# Data for crystals of space group I-4: calculated minimum direct gaps

Listed here are 7 crystals of space group I-4 with their minimum direct gaps. These are calculated values, obtained with LDA in CP2K, not measurements. All structures were first relaxed with PBEsol. Only then were the listed properties calculated, with a different method. The mean atomic mass is not a result of the calculations. It follows directly from the chemical formula.

```json
[
  {"crystal": "Si5GeN8", "mean atomic mass (u)": 23.22, "minimum direct gap (eV)": 3.8},
  {"crystal": "Mg2SiSnN4", "mean atomic mass (u)": 31.43, "minimum direct gap (eV)": 2.7},
  {"crystal": "SiGe5N8", "mean atomic mass (u)": 35.95, "minimum direct gap (eV)": 2.2},
  {"crystal": "Al5As4P", "mean atomic mass (u)": 46.56, "minimum direct gap (eV)": 1.9},
  {"crystal": "Sc2CdSe4", "mean atomic mass (u)": 74.03, "minimum direct gap (eV)": 2.3},
  {"crystal": "Ga2CdSe4", "mean atomic mass (u)": 81.11, "minimum direct gap (eV)": 1.2},
  {"crystal": "In2CdSe4", "mean atomic mass (u)": 93.99, "minimum direct gap (eV)": 0.7}
]
```

The minimum direct gap ranges from 0.7 eV for In2CdSe4 to 3.8 eV for Si5GeN8. The minimum direct gap and the mean atomic mass tend to run in opposite directions here. Where the minimum direct gap is larger, the mean atomic mass is mostly lower. One exception is Sc2CdSe4. Its minimum direct gap is larger than that of SiGe5N8 (2.3 eV against 2.2 eV), yet its mean atomic mass is higher (74.03 u against 35.95 u). Averaged over the 3 crystals that contain silicon, the minimum direct gap is 2.9 eV, compared with 1.5 eV for the rest.